This table holds the change in volume per atom and gap between filled and empty levels of 11 selenium-doped crystals, calculated with r2SCAN+D3(BJ) in the unnamed code.

\begin{tabular}{lrrrr}
\hline
crystal & crystal structure & defect & change in volume (\%) & gap between filled and empty levels (eV) \\
\hline
BiI & C2/m & Se-doped, cell of 24 atoms & -2.447 & 0.000 \\
Sb2Te3 & R-3m & Se-doped, cell of 35 atoms & -0.076 & 0.000 \\
Al2AsP & P3m1 & Se-doped, cell of 48 atoms & 0.200 & 0.000 \\
ZrI2Cl2 & P2/c & Se-doped, cell of 30 atoms & 0.237 & 0.718 \\
GaB5As6 & Cm & Se-doped, cell of 36 atoms & 0.365 & 0.000 \\
BeCl2 & Ibam & Se-doped, cell of 30 atoms & 0.798 & 1.575 \\
SbI3Cl8 & P-1 & Se-doped, cell of 36 atoms & 0.921 & 0.720 \\
CdCu2SiS4 & Pmn2\_1 & Se-doped, cell of 32 atoms & 1.039 & 1.456 \\
GaIn4SbP4 & R3m & Se-doped, cell of 30 atoms & 1.719 & 0.000 \\
Li7TaO6 & R3 & Se-doped, cell of 56 atoms & 4.365 & 3.857 \\
LiNbO3 & R3c & Se-doped, cell of 40 atoms & 5.218 & 1.956 \\
\hline
\end{tabular}

I get the largest change in volume per atom for Se-doped LiNbO3, at 5.218 %, and the smallest change in volume per atom for Se-doped BiI, at -2.447 %. Sorting by gap between filled and empty levels roughly sorts by change in volume per atom too, since larger gaps between filled and empty levels tend to come with larger changes in volume per atom. Se-doped ZrI2Cl2 and Se-doped GaIn4SbP4 go against this. Se-doped ZrI2Cl2 has the larger gap between filled and empty levels of the two, 0.718 eV compared with 0.000 eV, but its change in volume per atom, 0.237 %, is smaller than the 1.719 % of Se-doped GaIn4SbP4. The 3 crystals that contain iodine have a mean change in volume per atom of -0.430 %, the others one of 1.704 %.